The table lists the densities of states near the Fermi level of 16 crystals of space group P3m1, calculated with PBE in VASP. The column of mean atomic mass is derived from the formula and is not a result of the calculations.

| crystal | mean atomic mass (u) | DOS within 0.2 eV of the Fermi level (states/eV per atom) |
|---|---|---|
| GaInSbP | 84.3 | 0.17 |
| SiGe4C3 | 44.3 | 0.17 |
| TaW2MoN4 | 87.6 | 0.33 |
| Li3Au5 | 125.7 | 0.33 |
| InCuAu2Sn | 138.2 | 0.34 |
| In3Ag7 | 110.0 | 0.35 |
| NaLiNbO2 | 31.0 | 0.36 |
| Nb3WMo2C3 | 76.7 | 0.38 |
| InAu | 155.9 | 0.41 |
| PtSiSnC | 88.5 | 0.42 |
| Ti5TaC4 | 46.8 | 0.52 |
| W3MoN4 | 87.9 | 0.66 |
| V4CN3 | 32.2 | 0.77 |
| Co7Cu3 | 60.3 | 0.79 |
| HfCuN2 | 67.5 | 0.88 |
| CoCuAu | 106.5 | 0.88 |

The mean atomic mass does not follow the density of states near the Fermi level in any evident way in this table. Mean density of states near the Fermi level: 0.72 states/eV per atom for the 4 crystals that contain copper, 0.41 states/eV per atom for the rest.